Calculated maximum atomic spin moment and formation energy of crystals that contain germanium

Values of maximum atomic spin moment and formation energy were computed with PBE in VASP for 9 crystals that contain germanium. They are listed below.

<table>
<tr><th>crystal</th><th>structure</th><th>max. spin moment of an atom (μB)</th><th>formation energy (eV/atom)</th></tr>
<tr><td>Ba3Co4Ge16</td><td>I4/mmm</td><td>0.0</td><td>-0.266</td></tr>
<tr><td>K3CoGe4</td><td>Pmmn</td><td>0.6</td><td>-0.065</td></tr>
<tr><td>Ba2NiGe3</td><td>Fddd</td><td>0.0</td><td>-0.531</td></tr>
<tr><td>YCo6Ge6</td><td>Cmcm</td><td>0.0</td><td>-0.342</td></tr>
<tr><td>V4Fe4Ge7</td><td>I4/mmm</td><td>1.4</td><td>-0.171</td></tr>
<tr><td>Y3NiGe2</td><td>Pnma</td><td>0.1</td><td>-0.821</td></tr>
<tr><td>Mn5NiGeSn</td><td>Amm2</td><td>2.0</td><td>0.022</td></tr>
<tr><td>Fe7Ge4</td><td>P-6m2</td><td>2.4</td><td>-0.063</td></tr>
<tr><td>TiCo6Ge6</td><td>P6/mmm</td><td>0.0</td><td>-0.285</td></tr>
</table>

Averaged over the 4 crystals that contain cobalt, the maximum atomic spin moment is 0.1 μB, compared with 1.2 μB for the remaining crystals. A higher formation energy usually goes together with a larger maximum atomic spin moment in this table. The trend is broken by Ba3Co4Ge16 and Y3NiGe2. With -0.266 eV/atom, Ba3Co4Ge16 has a higher formation energy than Y3NiGe2 with -0.821 eV/atom, but the maximum atomic spin moment of Ba3Co4Ge16 (0.0 μB) is smaller than that of Y3NiGe2 (0.1 μB).